## Mean nearest-neighbour distance, minimum direct gap and effective electron mass of crystals that contain potassium

Here we collect 17 crystals that contain potassium together with their mean nearest-neighbour distance, minimum direct gap and effective electron mass. Every value was calculated with r2SCAN, using VASP 6.6.1.

```
crystal            mean nearest-neighbour distance (Å)  minimum direct gap (eV)  electron mass (mₑ)
K5Sr2Bi3 (I4/mmm)                                 3.60                     0.43               0.133
K3Sb (Fm-3m)                                      3.66                     1.33               0.163
CsK2P (Heusler)                                   3.52                     1.79               0.205
K4ZnAsP (R3m)                                     2.86                     1.28               0.279
KSn2BiO6 (Fm-3m)                                  2.19                     1.67               0.292
KAgBr2 (P-3m1)                                    3.01                     2.93               0.319
K2GeBr6 (Fm-3m)                                   2.75                     0.93               0.332
KBr (CsCl type)                                   3.44                     5.05               0.343
KCdHCO3 (P-6m2)                                   1.66                     1.97               0.368
KBaNbSnO6 (F-43m)                                 2.18                     3.81               0.371
KInBr2 (P-3m1)                                    3.31                     3.10               0.408
KAlGeO4 (P31c)                                    1.91                     4.50               0.467
KAlSnO4 (P31c)                                    1.94                     3.34               0.476
KCu2BN2 (I4/mmm)                                  1.87                     0.97               0.477
KTaO3 (Fd-3m)                                     2.14                     4.16               0.676
KTaO3 (Pnma)                                      2.07                     2.23               0.925
KNO3 (R3m)                                        1.56                     3.52               2.732
```

The effective electron mass ranges from 0.133 mₑ for K5Sr2Bi3 up to 2.732 mₑ for KNO3. As a rule of thumb, a larger mean nearest-neighbour distance goes with a smaller effective electron mass in this table, with some exceptions. KTaO3 (Fd-3m) and KCdHCO3 go against the tendency. Although the mean nearest-neighbour distance of KTaO3 (Fd-3m) is larger (2.14 Å versus 1.66 Å), its effective electron mass is larger than that of KCdHCO3 (0.676 mₑ versus 0.368 mₑ).